Minimum direct gaps of crystals of space group Pm that contain phosphorus, as calculated

For 10 crystals of space group Pm that contain phosphorus we calculated the minimum direct gaps with HSE06 in VASP 6.6.1, and the table collects the results. These calculations use structures that were relaxed with a different method, PBE. The mean atomic mass is not a calculated result. It follows directly from the formula. These results say nothing about whether every crystal here can be made. Some are known only on paper.

| crystal | mean atomic mass (u) | minimum direct gap (eV) |
|---|---|---|
| TaV2PO10 | 33.8 | 2.8 |
| Al3GaAs2P2 | 45.3 | 2.2 |
| SiGe5P8 | 45.6 | 0.3 |
| Al8As7P | 48.2 | 2.1 |
| AlInAsP | 61.9 | 1.7 |
| GaIn5P6 | 69.1 | 1.3 |
| Ga8As7P | 69.6 | 1.2 |
| Al2In2SbAs2P | 73.3 | 1.0 |
| In8As3P5 | 81.1 | 0.8 |
| In8As7P | 92.1 | 0.3 |

Here is a nice series: Al8As7P 2.1 eV, Ga8As7P 1.2 eV, In8As7P 0.3 eV. One element moves down its group, and the minimum direct gap shrinks with each step. As a rough pattern, crystals with a higher mean atomic mass tend to have a smaller minimum direct gap, though not every pair follows it. Ga8As7P and SiGe5P8 go against the trend. Ga8As7P has the higher mean atomic mass of the two (69.6 u versus 45.6 u), but its minimum direct gap of 1.2 eV is larger than the 0.3 eV we get for SiGe5P8. Al3GaAs2P2 and SiGe5P8 have nearly the same mean atomic mass, 45.3 u and 45.6 u, but their minimum direct gap differs clearly: 2.2 eV against 0.3 eV.